## Crystals with the zinc-blende structure: band gaps

None of the values below were measured. The band gaps of these 7 crystals with the zinc-blende structure were calculated with revPBE in PySCF 2.15.1. Before these calculations, the crystal structures had been relaxed with PBEsol. No calculation was needed for the mean atomic mass, which the formula determines.

```
crystal,band gap (eV),mean atomic mass (u)
InP,0.7,72.90
AgCl,1.3,71.66
HgS,0.0,116.33
SiGe,0.6,50.36
InAs,0.0,94.87
WC,0.0,97.93
ZnS,2.3,48.72
```

As a rule, the band gap falls as the mean atomic mass rises in this table. Not every pair fits. With a mean atomic mass of 72.90 u, InP is ahead of SiGe at 50.36 u, but its band gap of 0.7 eV is larger than the 0.6 eV of SiGe.